Maximum zone-centre phonon frequency without LO shift and volume per atom of crystals that contain copper

Take 10 crystals that contain copper. Their maximum zone-centre phonon frequency without LO shift and volume per atom were worked out with PBE in VASP, and that is what the table shows. Keep in mind that the mean atomic mass is fixed by the formula and isn't calculated.

```
crystal	structure	max. phonon at Γ, no LO shift (cm⁻¹)	mean atomic mass (u)	volume per atom (Å³)
LiCuBr2	P4/mmm	166.9	58	20.200
NaCuSe	P4/nmm	173.2	55	19.337
Cu3Pt	Cu3Au type	223.3	96	12.974
Cu3Ag2BrCl4	R3m	244.5	63	23.081
AlCu	P4/mmm	245.1	45	13.583
Al2CuAg	Cm	308.4	56	15.397
TaAlCoCu	P4mm	311.4	83	13.501
LiIn2CuSe4	I-4	339.9	77	26.171
AlGaCu2Se4	P-3m1	357.9	67	23.157
AlCuS2	I-42d	422.4	39	18.786
```

AlCuS2 comes out with the highest maximum zone-centre phonon frequency without LO shift in the table, 422.4 cm⁻¹, while LiCuBr2 has the lowest, 166.9 cm⁻¹. Sorting by volume per atom leaves the maximum zone-centre phonon frequencies without LO shift scattered, so for this set there is no clear link between them. Of the crystals here, 5 contain aluminium. Their mean maximum zone-centre phonon frequency without LO shift is 329.0 cm⁻¹, against 229.6 cm⁻¹ for the others.

With PBE, volumes usually come out slightly larger than measured, which makes the densities slightly too low.